Calculations with LDA, performed in CP2K, provide the ionisation energy, layer spacing and energy above the bulk of the 8 sheets that contain oxygen shown below.

```
crystal      form  ionisation energy (eV)  layer spacing (Å)  energy above the bulk (J/m²)
AlClO    3 layers                   7.890             7.6118                           0.2
CrBrO    2 layers                   5.201             8.0816                           0.2
LaIO     2 layers                   6.727             8.9556                           0.2
Si2CO2   3 layers                   7.610             6.0572                           0.2
Tl2O     3 layers                   5.034             6.2221                           0.3
SnPbO2   2 layers                   3.802             4.7104                           0.3
SnO      4 layers                   4.479             4.6794                           0.5
MgH2O2   2 layers                   4.407             4.4513                           0.7
```

At 7.890 eV, AlClO has the highest ionisation energy in the table, and SnPbO2, at 3.802 eV, has the lowest. Crystals with a higher energy above the bulk generally have a lower ionisation energy. Compared with SnPbO2, SnO has a higher energy above the bulk (0.5 J/m² versus 0.3 J/m²) but a higher ionisation energy (4.479 eV versus 3.802 eV), contrary to the general pattern.